Calculated volume per atom and minimum direct gap of crystals that contain nitrogen

Consider the following 7 crystals that contain nitrogen. Their volume per atom and minimum direct gap were calculated using VASP at the SOGGA11 level, and the results are given in the table.

| crystal | volume per atom (Å³) | minimum direct gap (eV) |
|---|---|---|
| GaN (wurtzite) | 11.4 | 2.1 |
| InAlN2 (P-4m2) | 12.8 | 1.3 |
| Hf3N4 (C2/m) | 13.2 | 1.3 |
| ScInN2 (P4/nmm) | 12.1 | 0.8 |
| ScGaN2 (P4/nmm) | 10.5 | 0.6 |
| ScAlN2 (P4/nmm) | 10.0 | 0.4 |
| B3PN2 (Imm2) | 7.5 | 0.3 |

As a general tendency, where the minimum direct gap is larger, the volume per atom is larger too. Compare GaN with InAlN2: GaN has the larger minimum direct gap, 2.1 eV as against 1.3 eV, and yet its volume per atom (11.4 Å³) is smaller than that of InAlN2 (12.8 Å³).